# Calculated elastic constant C12 and volume per atom of crystals that contain sulfur

The table lists 10 crystals that contain sulfur with their elastic constant C12 and volume per atom. We calculate all values with PBEsol in GPAW 26.7.0.

| crystal | structure | C12 (GPa) | volume per atom (Å³) |
|---|---|---|---|
| CuS | wurtzite | 80.6 | 16.966 |
| RbKS | P4/nmm | 5.3 | 32.412 |
| KIrS2 | P-3m1 | 59.2 | 19.890 |
| Cd6TeSe3S2 | P3m1 | 45.6 | 27.747 |
| AlGaCdS4 | I-4 | 27.6 | 22.207 |
| Zn3Cd3Se2S4 | P3m1 | 50.8 | 22.925 |
| MgZnCd2S4 | P3m1 | 49.7 | 22.750 |
| ZrHgS3 | R-3c | 84.8 | 22.110 |
| CdHg2Te2S | P3m1 | 35.4 | 31.181 |
| Zn2InCuS4 | I-42m | 65.3 | 20.000 |

The elastic constant C12 of ZrHgS3 is 84.8 GPa. This is the highest value here. The lowest value belongs to RbKS, at 5.3 GPa. The table shows a trend. The elastic constant C12 is usually lower in crystals whose volume per atom is larger.

AlGaCdS4 has a volume per atom of 22.207 Å³ and an elastic constant C12 of 27.6 GPa. Cd6TeSe3S2 has a larger volume per atom, 27.747 Å³. Its elastic constant C12, 45.6 GPa, is nonetheless higher. This pair goes against the trend. ZrHgS3 and KIrS2 also break the trend. ZrHgS3 has the larger volume per atom, 22.110 Å³ against 19.890 Å³. Yet its elastic constant C12 is higher than that of KIrS2, 84.8 GPa against 59.2 GPa. Compare AlGaCdS4 with ZrHgS3. The volume per atom is almost equal (22.207 Å³ and 22.110 Å³). The elastic constant C12 is not (27.6 GPa and 84.8 GPa).